This table collects calculated elastic constant C11 and maximum zone-centre phonon frequency without LO shift for 12 crystals of space group Fm-3m, obtained with PET-OMAD-S in UPET.

| crystal | C11 (GPa) | max. phonon at Γ, no LO shift (cm⁻¹) |
|---|---|---|
| Na3Sb | 25 | 163.5 |
| Li3Pb | 32 | 329.9 |
| Li3Ge | 45 | 389.2 |
| Sr6BiSbN2 | 113 | 412.3 |
| Sr6ZrO8 | 169 | 549.4 |
| Sr6HfO8 | 177 | 566.6 |
| Sr6TiO8 | 184 | 574.0 |
| Ba2TiSnO6 | 280 | 736.1 |
| Ba2YNbO6 | 282 | 788.3 |
| K2TaVO6 | 376 | 864.6 |
| AgW2O6 | 538 | 963.8 |
| WMoO6 | 581 | 1001.4 |

The order by maximum zone-centre phonon frequency without LO shift and the order by elastic constant C11 are identical for all crystals. For the 8 crystals that contain oxygen, the mean maximum zone-centre phonon frequency without LO shift is 755.5 cm⁻¹, against 323.7 cm⁻¹ for the rest.